# Calculated volume per atom and density of crystals of space group Cmmm

So far, 13 crystals of space group Cmmm have been calculated with PBE in VASP, and their volume per atom and density are listed in the table. The mean atomic mass is not a calculated result but follows from the formula.

```
crystal,volume per atom (Å³),density (g/cm³),mean atomic mass (u)
Al3InN4,9.64,5.42,31
Li3AgB5,12.30,2.74,20
Ta5W,17.93,16.80,181
Ti3Ta5,18.04,12.06,131
Ge2Sb2Se,24.07,6.45,94
Nd4O,28.70,6.86,119
Al4O,15.77,2.61,25
Al5As,17.92,3.24,35
Si3C,12.26,3.26,24
Be4Se3,15.72,4.12,39
Al5GaN6,8.66,4.61,24
Al4Cu,17.49,3.26,34
MgCd4S3,39.36,3.01,71
```

With some exceptions, the crystals whose mean atomic mass is higher also show a larger volume per atom. For Ta5W and MgCd4S3, things go the other way: Ta5W leads in mean atomic mass with 181 u against 71 u, but its volume per atom is smaller, at 17.93 Å³ compared with 39.36 Å³. Another exception concerns Al3InN4 and Li3AgB5. With 31 u against 20 u, Al3InN4 has the higher mean atomic mass of the two, but its volume per atom (9.64 Å³) is smaller than that of Li3AgB5 (12.30 Å³). Among these crystals, MgCd4S3 has the largest volume per atom (39.36 Å³) and Al5GaN6 the smallest (8.66 Å³).